Calculations with PET-OMat-S+D3(BJ) in UPET 0.3.1 give the distance to the site's neighbours and change in volume per atom of the 6 phosphorus-doped crystals that contain germanium shown in the table.

```
crystal,crystal structure,defect,mean distance to neighbours (Å),change in volume (%)
ZrGeTe,P4/nmm,"P-doped, cell of 24 atoms",3.1304,-2.16
GeSnSe3S,P3m1,"P-doped, cell of 24 atoms",2.4587,-1.66
Mg8SiGe3,Pm-3m,"P-doped, cell of 24 atoms",2.7427,-1.59
Ge,P6_3/mmc,"P-doped, cell of 32 atoms",2.4459,-0.45
SiGe7,P3m1,"P-doped, cell of 72 atoms",2.3988,-0.37
GeO2,P4_2/mnm,"P-doped, cell of 24 atoms",2.1980,7.97
```

In most cases the change in volume per atom is smaller where the distance to the site's neighbours is larger. The tendency does not hold for P-doped Mg8SiGe3 and P-doped GeSnSe3S: the distance to the site's neighbours of P-doped Mg8SiGe3 is larger (2.7427 Å against 2.4587 Å), while its change in volume per atom is larger (−1.59 % against −1.66 %). The change in volume per atom ranges from −2.16 % for P-doped ZrGeTe to 7.97 % for P-doped GeO2.